Calculated density of states near the Fermi level, work function and mean nearest-neighbour distance for films with (10-10) faces

Here we give calculated density of states near the Fermi level, work function and mean nearest-neighbour distance for 11 films with (10-10) faces. All values come from LDA runs in Quantum ESPRESSO.

| crystal | crystal structure | film | DOS within 0.2 eV of the Fermi level (states/eV per atom) | work function (eV) | mean nearest-neighbour distance (Å) |
|---|---|---|---|---|---|
| Ti(10-10) | P6/mmm | 5.1 Å | 1.706 | 4.2 | 2.7299 |
| Cu3Pt3Sn4Pb2(10-10) | – | 11 Å, Pb at the surface | 0.466 | 4.2 | 2.6208 |
| Ru(10-10) | hcp | 11.6 Å | 1.111 | 5.2 | 2.5942 |
| Cu3Pt3Ge2Sn4(10-10) | – | 11 Å, Ge at the surface | 0.501 | 4.8 | 2.5652 |
| CuSn(10-10) | NiAs type | 10.6 Å | 0.468 | 4.6 | 2.5343 |
| AlCo2Pb2(10-10) | P-3m1 | 10.4 Å | 0.957 | 4.1 | 2.4547 |
| Fe2Ni(10-10) | – | 10 Å, Fe at the surface | 1.239 | 4.6 | 2.3115 |
| Hf3CN2(10-10) | P-3m1 | 11.0 Å | 0.273 | 4.0 | 2.1436 |
| Sc2VN3(10-10) | P-3m1 | 7.9 Å | 0.440 | 3.2 | 2.0105 |
| NbSiC2(10-10) | P6_3mc | 8.3 Å | 0.338 | 5.0 | 1.9095 |
| RbC8(10-10) | P6/mmm | 4.3 Å | 0.203 | 4.4 | 1.4547 |

The largest mean nearest-neighbour distance in the table belongs to Ti(10-10) (2.7299 Å), the smallest to RbC8(10-10) (1.4547 Å). As the mean nearest-neighbour distance rises, the density of states near the Fermi level mostly rises too, though not in every case. Compare Cu3Pt3Sn4Pb2(10-10) and Fe2Ni(10-10): Cu3Pt3Sn4Pb2(10-10) has the larger mean nearest-neighbour distance, 2.6208 Å against 2.3115 Å, yet its density of states near the Fermi level of 0.466 states/eV per atom is lower than the 1.239 states/eV per atom found for Fe2Ni(10-10). For Cu3Pt3Sn4Pb2(10-10) and Ru(10-10), the mean nearest-neighbour distance barely differs (2.6208 Å, 2.5942 Å), while the density of states near the Fermi level does (0.466 states/eV per atom, 1.111 states/eV per atom).